The table below lists the density of states near the Fermi level, mean nearest-neighbour distance, maximum zone-centre phonon frequency without LO shift and formation energy of 17 crystals that contain palladium. All values were calculated with LDA in SIESTA 5.4.2.

| crystal | structure | DOS within 0.2 eV of the Fermi level (states/eV per atom) | mean nearest-neighbour distance (Å) | max. phonon at Γ, no LO shift (cm⁻¹) | formation energy (eV/atom) |
|---|---|---|---|---|---|
| Ag2PdH4 | I4/mmm | 0.06 | 1.841 | 1659.06 | 0.0100 |
| In2Pd | antifluorite | 0.37 | 2.732 | 158.83 | -0.3909 |
| VPd | P4/mmm | 0.90 | 2.630 | 246.93 | -0.2294 |
| Fe2CoPd | P4/mmm | 1.04 | 2.533 | 287.60 | 0.0886 |
| CuAuPd4Sn2 | Pmmm | 0.56 | 2.757 | 205.25 | -0.3373 |
| InAu2Pd | P4/mmm | 0.40 | 2.866 | 179.17 | -0.2830 |
| Fe2PdPt | Pmmm | 0.63 | 2.623 | 250.95 | -0.0887 |
| TaPd | CsCl type | 1.21 | 2.741 | 102.56 | -0.0358 |
| MgPd | CsCl type | 0.41 | 2.694 | 254.79 | -0.7578 |
| PdSi2 | fluorite | 0.31 | 2.482 | 279.76 | -0.2405 |
| PdIrGe | P6_3/mmc | 0.53 | 2.540 | 249.05 | -0.1054 |
| PdPt3 | Cu3Au type | 1.72 | 2.742 | 219.57 | -0.0281 |
| PdIr3 | Cu3Au type | 1.54 | 2.699 | 217.90 | 0.1806 |
| InAuPd2 | P4/mmm | 0.18 | 2.796 | 201.20 | -0.4630 |
| CoPdMo2Si2 | R-3m | 0.65 | 2.398 | 325.91 | 0.2600 |
| NiPd2Sn | P4/mmm | 0.44 | 2.727 | 233.07 | -0.3584 |
| Pd2Si | antifluorite | 0.57 | 2.429 | 338.29 | -0.6399 |

In most cases, a larger mean nearest-neighbour distance was accompanied by a lower maximum zone-centre phonon frequency without LO shift. An exception to this tendency was CuAuPd4Sn2: its mean nearest-neighbour distance was larger than that of In2Pd (2.757 Å against 2.732 Å), yet its maximum zone-centre phonon frequency without LO shift was higher (205.25 cm⁻¹ against 158.83 cm⁻¹). Of the crystals in the table, Ag2PdH4 had the highest maximum zone-centre phonon frequency without LO shift, at 1659.06 cm⁻¹, and TaPd the lowest, at 102.56 cm⁻¹.